**Calculated density of states near the Fermi level and substitution energy for point defects in crystals that contain lead**

The table below lists density of states near the Fermi level and substitution energy for 10 point defects in crystals that contain lead, all calculated with PBEsol in GPAW 26.7.0.

| crystal | crystal structure | defect | DOS within 0.4 eV of the Fermi level (states/eV per atom) | substitution energy (eV) |
|---|---|---|---|---|
| Rh3Pb2S2 | R-3m | N-doped, cell of 28 atoms | 0.5 | 2.309 |
| La4Pb3 | I-43d | Ag-doped, cell of 28 atoms | 0.8 | 1.705 |
| SiGe2Pb | P-4m2 | Bi-doped, cell of 32 atoms | 0.2 | 0.744 |
| LaAgPb5 | P4/mmm | Ca-doped, cell of 28 atoms | 0.4 | 0.275 |
| GePb | P3m1 | Bi-doped, cell of 24 atoms | 0.4 | 0.217 |
| Mg5Pb | P-62m | Zn-doped, cell of 36 atoms | 0.4 | 0.175 |
| Mg4PbAs2P2 | P4/mmm | Ge-doped, cell of 36 atoms | 0.4 | −0.031 |
| Ca2Au2Pb | P4/mbm | As-doped, cell of 30 atoms | 0.4 | −0.105 |
| Au2PbP2 | Cmcm | Mg-doped, cell of 30 atoms | 0.3 | −0.133 |
| SnPbPCl | R3m | Se-doped, cell of 28 atoms | 0.1 | −0.455 |

There is a tendency for density of states near the Fermi level and substitution energy to rise together: where the density of states near the Fermi level is higher, the substitution energy is usually higher too. Compare Ge-doped Mg4PbAs2P2 with Bi-doped SiGe2Pb: Ge-doped Mg4PbAs2P2 has the higher density of states near the Fermi level, 0.4 states/eV per atom against 0.2 states/eV per atom, while its substitution energy of −0.031 eV is lower than the 0.744 eV of Bi-doped SiGe2Pb. Averaged over the 3 crystals that contain phosphorus, the density of states near the Fermi level is 0.3 states/eV per atom, compared with 0.4 states/eV per atom for the rest. Ag-doped La4Pb3 has the highest density of states near the Fermi level here (0.8 states/eV per atom), and Se-doped SnPbPCl the lowest (0.1 states/eV per atom).

For these defects, the charge is neutral and the reference for exchanged atoms is the pure elements.